## Selenium-doped crystals and their gap between filled and empty levels and change in volume per atom

For 20 selenium-doped crystals we calculated the gap between filled and empty levels and change in volume per atom with r2SCAN+rVV10 in the unnamed code, and the table collects those values.

```
crystal,crystal structure,defect,gap between filled and empty levels (eV),change in volume (%)
C,R-3m,"Se-doped, cell of 52 atoms",0.07,8.160
YVO4,I4_1/a,"Se-doped, cell of 24 atoms",1.50,6.200
ZnGaNO,Pca2_1,"Se-doped, cell of 32 atoms",0.00,5.592
Sc2AlN3,P4/mmm,"Se-doped, cell of 48 atoms",0.00,5.293
BiFeO3,R3c,"Se-doped, cell of 40 atoms",0.00,3.377
SiN2,Pa-3,"Se-doped, cell of 48 atoms",2.50,2.627
Cu2ZnSnS4,I-42m,"Se-doped, cell of 32 atoms",0.43,2.263
GeSb2Te4,R3m,"Se-doped, cell of 28 atoms",0.25,1.620
In3Sb2As,Imm2,"Se-doped, cell of 30 atoms",0.00,1.121
Cu2SiS3,Cmc2_1,"Se-doped, cell of 36 atoms",1.48,0.921
InAs,zinc blende,"Se-doped, cell of 32 atoms",0.00,0.872
SiGe,zinc blende,"Se-doped, cell of 54 atoms",0.00,0.632
WMo3S8,P-6m2,"Se-doped, cell of 36 atoms",0.90,0.626
WMo3Te4S4,P3m1,"Se-doped, cell of 48 atoms",0.00,0.435
YScPt2Bi2,P-4m2,"Se-doped, cell of 24 atoms",0.00,-0.997
SnSb2Te4,R-3m,"Se-doped, cell of 28 atoms",0.41,-1.013
WMoTe4,P-6m2,"Se-doped, cell of 24 atoms",0.91,-1.101
SnS2,Fd-3m,"Se-doped, cell of 24 atoms",1.11,-1.178
Bi2TeO2,I4/mmm,"Se-doped, cell of 25 atoms",0.31,-1.567
PbI2,P3m1,"Se-doped, cell of 36 atoms",0.02,-1.661
```

Compare Se-doped YVO4 and Se-doped Cu2SiS3. Their gap between filled and empty levels is nearly the same, 1.50 eV and 1.48 eV, but their change in volume per atom differs clearly, 6.200 % against 0.921 %. Knowing the gap between filled and empty levels of a crystal in this table doesn't really tell you much about its change in volume per atom. Take the 3 crystals that contain silicon. Their mean gap between filled and empty levels is 1.33 eV. For the remaining crystals it's 0.35 eV.